### Table of maximum shift of a host atom and defect formation energy for point defects in crystals that contain aluminium

For 12 point defects in crystals that contain aluminium, the maximum shift of a host atom and defect formation energy were calculated with MACE-MPA-0. The program used was MACE. The table below shows the results.

| crystal | crystal structure | defect | max. shift of a host atom (Å) | defect formation energy (eV) |
|---|---|---|---|---|
| AlIn5N6 | P3m1 | N vacancy (site 1 of 6), cell of 35 atoms | 0.49 | 2.814 |
| Na3LiAl4O8 | C2 | Na vacancy (site 2 of 2), cell of 31 atoms | 0.34 | 2.877 |
| Zn2Al3GaO8 | Cm | O vacancy (site 7 of 8), cell of 27 atoms | 0.28 | 4.292 |
| Na3AlGeSe | Ima2 | Na vacancy (6-fold site), cell of 23 atoms | 0.23 | 0.526 |
| AlBPN | P3m1 | B-on-P antisite, −1% biaxial strain in the (0001) plane, cell of 36 atoms | 0.16 | 1.601 |
| AlGa2InO6 | R3 | In-on-Ga antisite (site 1 of 2), cell of 40 atoms | 0.16 | 1.278 |
| AlGaIn2P4 | Pmm2 | Ga vacancy, cell of 31 atoms | 0.11 | 3.020 |
| TiTaAl4 | Imma | Al vacancy (site 1 of 4), cell of 23 atoms | 0.11 | 2.129 |
| GaAlN2 | P3m1 | N vacancy (site 6 of 6), cell of 47 atoms | 0.08 | 5.480 |
| Al4Co2PtRu | Cmmm | Co-on-Pt antisite, −1.5% biaxial strain in the (001) plane, cell of 32 atoms | 0.07 | 0.964 |
| AlP | zinc blende | P-on-Al antisite, cell of 54 atoms | 0.06 | 1.554 |
| GaAlAs2 | Cm | As-on-Ga antisite (site 3 of 3), cell of 36 atoms | 0.06 | 1.426 |

There is no clear trend linking the defect formation energy to the maximum shift of a host atom in this set of crystals.